We calculate the band gaps of 12 crystals that contain gallium with GLLB-SC, running GPAW, and collect the results in this table. A prior relaxation with PBE+D3(BJ) provides the crystal structures for these calculations. We derive the mean atomic mass from the chemical formula, not from the calculations.

| crystal | structure | band gap (eV) | mean atomic mass (u) |
|---|---|---|---|
| Ga2In6Se5S3 | P3m1 | 1.10 | 82 |
| GaIn3Se3S | P3m1 | 1.07 | 85 |
| GaIn3Te2Se2 | Cm | 0.62 | 103 |
| Ga4Se3S | P3m1 | 1.73 | 68 |
| GaSe | R3m | 1.50 | 74 |
| Ga8Te2Se5S | P3m1 | 0.79 | 77 |
| GaInSe2 | P6_3mc | 0.97 | 86 |
| GaTeCl | Pnnm | 3.24 | 78 |
| GaTe | P6_3mc | 0.33 | 99 |
| Ga3Te2Se | Cm | 1.19 | 91 |
| GaS | P6_3mc | 2.58 | 51 |
| Ga2TeSe | P-3m1 | 0.91 | 87 |

The band gap ranges from 0.33 eV for GaTe to 3.24 eV for GaTeCl. In most cases, a crystal whose band gap is larger has a lower mean atomic mass. Ga3Te2Se and Ga8Te2Se5S run against this tendency: Ga3Te2Se has the larger band gap (1.19 eV against 0.79 eV), yet its mean atomic mass is higher (91 u against 77 u). Averaged over the 9 crystals that contain selenium, the band gap comes to 1.10 eV. The other crystals give a mean of 2.05 eV.